# Table of Poisson's ratio, Debye temperature and Young's modulus for crystals of space group Imm2

We calculated the Poisson's ratio, Debye temperature and Young's modulus of 14 crystals of space group Imm2. The method was SevenNet-0, and the program was SevenNet 0.13.0. The results are in the table.

| crystal | Poisson's ratio | elastic Debye temperature (K) | Young's modulus (GPa) |
|---|---|---|---|
| HfTi2CN2 | 0.280 | 615 | 348.86 |
| Ti2NbSnO8 | 0.315 | 570 | 204.81 |
| HfWSiGeO8 | 0.333 | 509 | 230.84 |
| Si2Ge3Sn | 0.350 | 237 | 50.71 |
| TaNb3N4 | 0.360 | 468 | 255.31 |
| ZnCd2TeSe2 | 0.361 | 170 | 35.92 |
| Cd2HgTe3 | 0.366 | 130 | 27.45 |
| ZnCd2TeS2 | 0.368 | 186 | 37.21 |
| Cd2HgSe3 | 0.377 | 150 | 32.25 |
| Li4Ag4S3O | 0.392 | 181 | 23.16 |
| Li4Ag4SO3 | 0.400 | 200 | 29.16 |
| Cd2HgS3 | 0.406 | 152 | 27.77 |
| TiNbO4 | 0.423 | 281 | 42.17 |
| HfAu7Pt | 0.458 | 105 | 34.58 |

Of all the crystals, HfAu7Pt reached the highest Poisson's ratio: 0.458. HfTi2CN2 had the lowest Poisson's ratio: 0.280. Poisson's ratio and Young's modulus tended to move in opposite directions. A higher Poisson's ratio usually came with a lower Young's modulus.

An exception appeared with TiNbO4. Its Poisson's ratio of 0.423 exceeded the 0.366 of Cd2HgTe3. Its Young's modulus of 42.17 GPa was nonetheless higher than that of Cd2HgTe3, which was 27.45 GPa. By Poisson's ratio, TaNb3N4 and Cd2HgTe3 were almost twins, with 0.360 and 0.366. By Young's modulus they were not, with 255.31 GPa and 27.45 GPa.